Computed density, mean nearest-neighbour distance and minimum direct gap of crystals that contain oxygen

Here we gather the calculated density, mean nearest-neighbour distance and minimum direct gap of 8 crystals that contain oxygen. Every value was obtained with PBE using CP2K 2026.2.

<table>
<tr><th>crystal</th><th>structure</th><th>density (g/cm³)</th><th>mean nearest-neighbour distance (Å)</th><th>minimum direct gap (eV)</th></tr>
<tr><td>LaScSi2O7</td><td>C2</td><td>4.1</td><td>1.748</td><td>4.765</td></tr>
<tr><td>ZrTiO4</td><td>I-4m2</td><td>4.3</td><td>1.998</td><td>2.474</td></tr>
<tr><td>Zr2InTlO6</td><td>Amm2</td><td>4.7</td><td>2.063</td><td>3.118</td></tr>
<tr><td>AuAsP2O7</td><td>C2</td><td>5.0</td><td>1.652</td><td>2.318</td></tr>
<tr><td>SrZrTeO2</td><td>P4/mmm</td><td>5.2</td><td>2.485</td><td>1.883</td></tr>
<tr><td>LaTaSn2O6</td><td>C2/m</td><td>6.8</td><td>2.100</td><td>1.913</td></tr>
<tr><td>LuScO3</td><td>P3m1</td><td>7.3</td><td>2.165</td><td>3.898</td></tr>
<tr><td>La2Hf2O7</td><td>Fd-3m</td><td>7.9</td><td>2.155</td><td>4.611</td></tr>
</table>

A general trend links the two properties, in that a higher density usually comes with a larger mean nearest-neighbour distance. Compare AuAsP2O7 with ZrTiO4: AuAsP2O7 has the higher density, 5.0 g/cm³ against 4.3 g/cm³, while its mean nearest-neighbour distance of 1.652 Å is smaller than the 1.998 Å of ZrTiO4.

The two ends of the table in density are La2Hf2O7, with 7.9 g/cm³, and LaScSi2O7, with 4.1 g/cm³, the former having the highest density and the latter the lowest density. If we separate out the 3 crystals that contain zirconium, their mean density is 4.7 g/cm³, while the others average 6.2 g/cm³.

PBE usually gives volumes slightly larger than measured ones, and so densities that are slightly too low.